Computed minimum direct gaps of crystals of space group P-3m1 that contain sulfur

We calculate the minimum direct gaps of 13 crystals of space group P-3m1 that contain sulfur with r2SCAN in VASP and collect the values in the table below. We take the crystal structures from an earlier relaxation with PBE+D3(BJ). The mean atomic mass is not a result of the calculations but follows from the formula.

```
crystal   mean atomic mass (u)  minimum direct gap (eV)
Sb2S3                    67.94                     0.51
Hf3TiS8                  69.98                     0.74
TiSn2S6                  53.07                     0.79
SnSeS                    76.58                     1.26
Hf3Se2S4                 91.29                     1.26
HfSeS                    96.51                     1.30
GaInS2                   62.17                     1.33
Mo2Se3S                  76.81                     1.54
WTeS                    114.50                     1.69
W2SeS3                   90.47                     1.81
ZrSnS4                   56.36                     1.85
HfSnS4                   70.91                     1.96
Al2S3                    30.03                     2.21
```

The minimum direct gap peaks at 2.21 eV for Al2S3 and bottoms out at 0.51 eV for Sb2S3. The mean atomic mass and the minimum direct gap show no clear relation in this table. Compare Hf3TiS8 and HfSnS4: similar mean atomic masses (69.98 u, 70.91 u), clearly different minimum direct gaps (0.74 eV, 1.96 eV).